# Table of defect formation energy and gap between filled and empty levels for point defects in crystals that contain titanium

Each of the 7 point defects in crystals that contain titanium in the table has its defect formation energy and gap between filled and empty levels from a calculation with r2SCAN, run in the unnamed plane-wave code.

| crystal | crystal structure | defect | defect formation energy (eV) | gap between filled and empty levels (eV) |
|---|---|---|---|---|
| ZrTi3O8 | Cmmm | Ti vacancy (site 2 of 2), cell of 23 atoms | 16.29 | 0.00 |
| TiSiN2O | Cc | O vacancy, cell of 39 atoms | 5.87 | 1.91 |
| TiPtSn | half-Heusler | Sn vacancy, cell of 23 atoms | 4.42 | 0.00 |
| TiSnS4 | Imma | Sn-on-Ti antisite, cell of 36 atoms | 2.80 | 0.56 |
| Sr2ZrTiO6 | I4/m | Zr-on-Sr antisite, cell of 40 atoms | 2.58 | 0.05 |
| Sr2HfTiO6 | I4/m | Hf-on-Ti antisite, cell of 40 atoms | −0.75 | 3.33 |
| Ba2ZrTiO6 | Pmm2 | Zr-on-Ti antisite, cell of 40 atoms | −0.88 | 2.89 |

Crystals with a higher defect formation energy mostly have a smaller gap between filled and empty levels. Compare the O vacancy in TiSiN2O with the Zr-on-Sr antisite in Sr2ZrTiO6: a higher defect formation energy for the O vacancy in TiSiN2O (5.87 eV against 2.58 eV) comes with a larger gap between filled and empty levels (1.91 eV against 0.05 eV). All defects are taken as neutral. Their energies are given for atoms exchanged with the pure elements.